**Maximum shift of a host atom, outward shift of the neighbours and gap between filled and empty levels for a set of point defects in crystals that contain sulfur**

Listed: maximum shift of a host atom, outward shift of the neighbours and gap between filled and empty levels of 9 point defects in crystals that contain sulfur, computed with PBEsol in VASP 6.6.1.

```
crystal,crystal structure,defect,max. shift of a host atom (Å),mean outward shift of neighbours (Å),gap between filled and empty levels (eV)
Al2S3,R-3c,"S-on-Al antisite, cell of 30 atoms",0.3,0.09,0.03
Mg3ZnS4,Cmmm,"S vacancy (next to 4 Mg and 2 Zn), cell of 31 atoms",0.8,-0.17,1.11
Zn2Cd2SeS3,P3m1,"S vacancy (site 2 of 3), cell of 31 atoms",0.5,-0.26,0.91
Cd4Te2SeS,Pmm2,"Se-on-Te antisite, cell of 32 atoms",0.1,-0.13,0.39
SeS,C2,"S-on-Se antisite (site 1 of 2), cell of 24 atoms",0.1,-0.06,0.99
Zn3Te2S,P3m1,"Te vacancy (site 2 of 4), cell of 35 atoms",0.7,-0.38,0.21
Sn4Se3S5,Cm,"Se vacancy (site 2 of 2), cell of 23 atoms",0.5,0.07,0.00
AlTlSeS,R3m,"Se-on-S antisite, cell of 28 atoms",0.1,0.05,0.00
MgSc2S4,spinel,"Sc vacancy, cell of 27 atoms",0.9,0.22,0.00
```

- A larger gap between filled and empty levels mostly goes with a smaller outward shift of the neighbours here.
- Compare the S-on-Se antisite in SeS (gap between filled and empty levels 0.99 eV, outward shift of the neighbours -0.06 Å) with the Te vacancy in Zn3Te2S (gap between filled and empty levels 0.21 eV, outward shift of the neighbours -0.38 Å). The S-on-Se antisite in SeS has the larger gap between filled and empty levels, yet the larger outward shift of the neighbours.
- The 3 crystals that contain zinc have a mean gap between filled and empty levels of 0.74 eV, the others a mean of 0.23 eV.